# Distance to the site's neighbours, substitution energy and change in volume per atom: point defects in crystals that contain tellurium

Here are 9 point defects in crystals that contain tellurium. The distance to the site's neighbours, substitution energy and change in volume per atom in each row come from LDA calculations run in CP2K.

```json
[
  {"crystal": "Al4TeSeS2", "crystal structure": "P3m1", "defect": "Sn-doped, cell of 32 atoms", "mean distance to neighbours (Å)": 2.575, "substitution energy (eV)": 1.794, "change in volume (%)": 0.93},
  {"crystal": "GeSb2Te3S", "crystal structure": "R3m", "defect": "Bi-doped, cell of 28 atoms", "mean distance to neighbours (Å)": 3.120, "substitution energy (eV)": -0.151, "change in volume (%)": 0.48},
  {"crystal": "GeBi2Sb2Te7", "crystal structure": "P-3m1", "defect": "P-doped, cell of 36 atoms", "mean distance to neighbours (Å)": 2.781, "substitution energy (eV)": 0.931, "change in volume (%)": -1.97},
  {"crystal": "Sb2Te3", "crystal structure": "R-3m", "defect": "Bi-doped, cell of 35 atoms", "mean distance to neighbours (Å)": 3.008, "substitution energy (eV)": 0.392, "change in volume (%)": -0.38},
  {"crystal": "Ge2SnTe2Se", "crystal structure": "P3m1", "defect": "S-doped, cell of 24 atoms", "mean distance to neighbours (Å)": 2.784, "substitution energy (eV)": -0.098, "change in volume (%)": -0.92},
  {"crystal": "BiSbTe2Se", "crystal structure": "R3m", "defect": "As-doped, cell of 30 atoms", "mean distance to neighbours (Å)": 2.741, "substitution energy (eV)": 0.700, "change in volume (%)": -1.80},
  {"crystal": "BiSb5Te6Se3", "crystal structure": "Cm", "defect": "Cd-doped, cell of 30 atoms", "mean distance to neighbours (Å)": 2.928, "substitution energy (eV)": 0.027, "change in volume (%)": -1.07},
  {"crystal": "CdHgTeSe", "crystal structure": "R3m", "defect": "Al-doped, cell of 28 atoms", "mean distance to neighbours (Å)": 2.503, "substitution energy (eV)": 0.218, "change in volume (%)": -0.34},
  {"crystal": "SnTe", "crystal structure": "rock salt", "defect": "Cl-doped, cell of 32 atoms", "mean distance to neighbours (Å)": 3.113, "substitution energy (eV)": -0.254, "change in volume (%)": -0.48}
]
```

Between the substitution energy and the change in volume per atom there is no clear pattern here.